### Results: minimum direct gap, electron affinity and ionisation energy of films with (11-20) faces

The table below lists the minimum direct gap, electron affinity and ionisation energy of 13 films with (11-20) faces, as calculated with LDA in CP2K 2026.2. The crystal structures used here had previously been relaxed with PBEsol.

| crystal | crystal structure | film | minimum direct gap (eV) | electron affinity (eV) | ionisation energy (eV) |
|---|---|---|---|---|---|
| ZnCdO2(11-20) | P3m1 | 10.1 Å | 0.627 | 5.49 | 6.12 |
| Ga2AsN(11-20) | P3m1 | 9.0 Å | 0.197 | 4.61 | 4.81 |
| Zn3Hg2S5(11-20) | – | 8 Å, S at the surface | 1.475 | 4.48 | 5.95 |
| AlIn2Sb2P(11-20) | P3m1 | 8.7 Å | 1.104 | 4.15 | 5.01 |
| CuH(11-20) | wurtzite | 8.5 Å | 0.889 | 4.15 | 4.86 |
| AlAgO2(11-20) | R-3m | 7.2 Å | 1.412 | 4.08 | 5.49 |
| Al4AsP3(11-20) | R3m | 3.9 Å | 2.212 | 3.95 | 6.09 |
| ZnS(11-20) | R3m | 7.6 Å | 2.549 | 3.64 | 6.19 |
| SiGeSn2(11-20) | R3m | 4.3 Å, H-capped | 1.986 | 3.10 | 4.91 |
| Ca2SbCl(11-20) | P3m1 | 4.6 Å | 1.416 | 3.07 | 4.41 |
| SiGe(11-20) | R-3m | 5.9 Å, H-capped | 1.516 | 3.03 | 4.55 |
| SiGe3(11-20) | P3m1 | 7.9 Å, H-capped | 1.778 | 3.01 | 4.45 |
| ScAlN2(11-20) | P3m1 | 5.0 Å | 1.819 | 2.81 | 4.56 |

An inverse relation between minimum direct gap and electron affinity is observed: a larger minimum direct gap mostly goes with a smaller electron affinity. This does not hold for Al4AsP3(11-20) compared with SiGe(11-20). With a larger minimum direct gap, 2.212 eV versus 1.516 eV, Al4AsP3(11-20) nonetheless has a larger electron affinity, 3.95 eV versus 3.03 eV. The minimum direct gaps range from 0.197 eV for Ga2AsN(11-20) to 2.549 eV for ZnS(11-20).